Listed below are the mean nearest-neighbour distance and minimum direct gap of 12 crystals that contain selenium, as calculated with PW91 in Quantum ESPRESSO 7.5.

| crystal | mean nearest-neighbour distance (Å) | minimum direct gap (eV) |
|---|---|---|
| Mg2SeS (P3m1) | 2.50 | 2.753 |
| NbCu3Se4 (P-43m) | 2.46 | 1.799 |
| Cd2Pb2SeS3 (P3m1) | 2.69 | 1.598 |
| Zn3SeS2 (P3m1) | 2.37 | 1.408 |
| Zn2SeS (P3m1) | 2.39 | 1.371 |
| VCu3Se4 (P-43m) | 2.38 | 1.170 |
| ZnSe (zinc blende) | 2.48 | 1.142 |
| Cd2SeS (P3m1) | 2.60 | 0.618 |
| CdSe (zinc blende) | 2.68 | 0.474 |
| Pb2SeS (Pmm2) | 2.97 | 0.463 |
| Pb2SeS (R-3m) | 3.03 | 0.450 |
| PbSe (rock salt) | 3.10 | 0.422 |

Crystals with a larger mean nearest-neighbour distance mostly have a smaller minimum direct gap. An exception: Mg2SeS has a mean nearest-neighbour distance of 2.50 Å and VCu3Se4 one of 2.38 Å, so the mean nearest-neighbour distance of Mg2SeS is larger. Even so, the minimum direct gap of Mg2SeS (2.753 eV) is larger than that of VCu3Se4 (1.170 eV). Compare Cd2Pb2SeS3 with ZnSe as well: with 2.69 Å against 2.48 Å, Cd2Pb2SeS3 has the larger mean nearest-neighbour distance, but with 1.598 eV against 1.142 eV, its minimum direct gap is larger.